Crystals of space group P-6m2: calculated net spin moment per atom, density of states near the Fermi level and Fermi velocity

We report the net spin moment per atom, density of states near the Fermi level and Fermi velocity of 8 crystals of space group P-6m2, calculated at the LDA level with GPAW. The crystal structures had previously been relaxed with PBEsol.

| crystal | net moment per atom (μB) | DOS within 0.2 eV of the Fermi level (states/eV per atom) | mean Fermi velocity (×10⁵ m/s) |
|---|---|---|---|
| Co3Pd | 1.3 | 1.0 | 3.02 |
| Co3Ir | 1.1 | 1.3 | 2.59 |
| CoNiPd2 | 0.8 | 1.3 | 2.57 |
| HfTiN2 | 0.0 | 0.8 | 2.49 |
| Fe2CoPt | 1.7 | 1.2 | 2.40 |
| MnZnTe2 | 1.2 | 0.5 | 2.38 |
| Fe2CoPd | 1.8 | 1.2 | 2.32 |
| Fe3N | 0.6 | 1.3 | 2.04 |

No clear relationship between the density of states near the Fermi level and the net spin moment per atom emerges from this table. A mean net spin moment per atom of 1.3 μB is obtained for the 5 crystals that contain cobalt, as opposed to 0.6 μB for the rest of the set. The net spin moment per atom is largest for Fe2CoPd, at 1.8 μB, and smallest for HfTiN2, at 0.0 μB.